Below are calculated values of the density and effective hole mass for 9 crystals of space group Ama2, obtained with r2SCAN in VASP 6.6.1. The column of mean atomic masses is derived from the formulas, not from the calculations.

| crystal | density (g/cm³) | hole mass (mₑ) | mean atomic mass (u) |
|---|---|---|---|
| Mg2AlAgS4 | 2.9 | 0.8 | 39.0 |
| Ga2CdS4 | 3.9 | 0.6 | 54.3 |
| ZnIn2S4 | 4.1 | 0.6 | 60.5 |
| MgAg2SnS4 | 4.2 | 0.5 | 60.9 |
| ZnCu2GeS4 | 4.3 | 0.4 | 49.2 |
| Al2Ga2SbAs2P | 4.4 | 0.2 | 62.0 |
| CsAg2Br2Cl | 4.5 | 1.5 | 90.7 |
| Ga4TeSeS2 | 4.7 | 0.5 | 68.7 |
| BaHgGeSe4 | 5.6 | 0.8 | 103.8 |

The density and the mean atomic mass broadly rise together: a higher density usually comes with a higher mean atomic mass. A counterexample is ZnCu2GeS4, whose density (4.3 g/cm³) is higher than that of ZnIn2S4 (4.1 g/cm³) but whose mean atomic mass (49.2 u) is lower than the value for ZnIn2S4 (60.5 u). The lower density of ZnIn2S4 compared with ZnCu2GeS4 comes from its larger volume per atom, 24.209 Å³ against 18.858 Å³. Since density is mean atomic mass over volume per atom, this more than makes up for the heavier atoms of ZnIn2S4. The 6 crystals that contain sulfur have a mean density of 4.0 g/cm³, compared with 4.8 g/cm³ for the others.